Crystals of space group Pmm2 compared by minimum optical phonon frequency and maximum zone-centre phonon frequency without LO shift

We calculated the minimum optical phonon frequency and maximum zone-centre phonon frequency without LO shift of 11 crystals of space group Pmm2 with PBEsol, running the calculations in VASP 6.6.1. The table gathers the results. One column needs no calculation at all: the mean atomic mass comes straight from the formula.

```
crystal    mean atomic mass (u)  min. optical phonon at Γ (cm⁻¹)  max. phonon at Γ, no LO shift (cm⁻¹)
Si3GeC4                      26                           214.49                                 848.4
TiCrN2                       32                           283.55                                 685.0
ScAlAsP                      44                            75.75                                 366.4
MgZn5S6                      45                            47.68                                 371.9
Si2SnC                       47                           138.01                                 742.4
ZrSiGe2                      66                           -82.09                                 350.6
Ga3AlAs4                     67                            71.20                                 362.6
GaIn5BiP5                    84                            18.80                                 320.0
KCuAgI3                      99                            29.66                                 145.2
NiRuWMo                     110                            74.70                                 243.9
PtIrSi2                     111                            98.42                                 385.0
```

As a rough rule, crystals with a higher maximum zone-centre phonon frequency without LO shift also tend to have a higher minimum optical phonon frequency. The trend breaks for MgZn5S6 and NiRuWMo: MgZn5S6 has a higher maximum zone-centre phonon frequency without LO shift (371.9 cm⁻¹, against 243.9 cm⁻¹ for NiRuWMo), but the minimum optical phonon frequency of MgZn5S6 is lower, at 47.68 cm⁻¹ against 74.70 cm⁻¹.

Look first for negative entries among the phonon frequencies. Each one stands for an imaginary frequency, which shows that this form of the structure is not stable.